Crystals of three elements and their calculated transverse speed of sound and formation energy

For 14 crystals of three elements, the table reports transverse speed of sound and formation energy as obtained from calculations with SevenNet-l3i5. These calculations were carried out in SevenNet. The mean atomic mass is included for reference. It is obtained from the formula rather than computed.

| crystal | structure | mean atomic mass (u) | transverse speed of sound (km/s) | formation energy (eV/atom) |
|---|---|---|---|---|
| Ti7CrN8 | P-3m1 | 31.2 | 5.1 | -1.4099 |
| Al8AsP7 | P3m1 | 31.7 | 4.0 | -0.6197 |
| MgGeN2 | P3m1 | 31.2 | 3.9 | -0.4112 |
| InB2N3 | Cmc2_1 | 29.7 | 3.6 | -0.3344 |
| Hf3VN4 | Pm-3m | 80.3 | 3.0 | -1.5887 |
| ZrTi2N | Cmmm | 50.2 | 2.9 | -0.9790 |
| ScInO3 | Cm | 41.6 | 2.7 | -2.4760 |
| Rb2Hf2O5 | P4/mmm | 67.5 | 2.5 | -2.7613 |
| Nb6InSn | P-4m2 | 98.9 | 2.2 | -0.0802 |
| Ti2MnRu | P4/mmm | 62.9 | 2.1 | -0.5625 |
| Y2Si2Se7 | C2/m | 71.5 | 2.0 | -0.9185 |
| TaNb2In | P2/m | 120.4 | 1.8 | 0.3250 |
| NaAgSe | P4/nmm | 69.9 | 1.5 | -0.5464 |
| AlCuPt2 | I-4m2 | 120.2 | 1.5 | -0.5985 |

In most cases, a higher transverse speed of sound goes with a lower mean atomic mass. The trend does not hold for Hf3VN4 relative to Ti2MnRu. The transverse speed of sound is higher for Hf3VN4 (3.0 km/s) than for Ti2MnRu (2.1 km/s). The mean atomic mass of Hf3VN4 (80.3 u) is nonetheless higher than that of Ti2MnRu (62.9 u). A mean transverse speed of sound of 3.7 km/s is found for the 5 crystals that contain nitrogen. The other crystals give a mean of 2.3 km/s.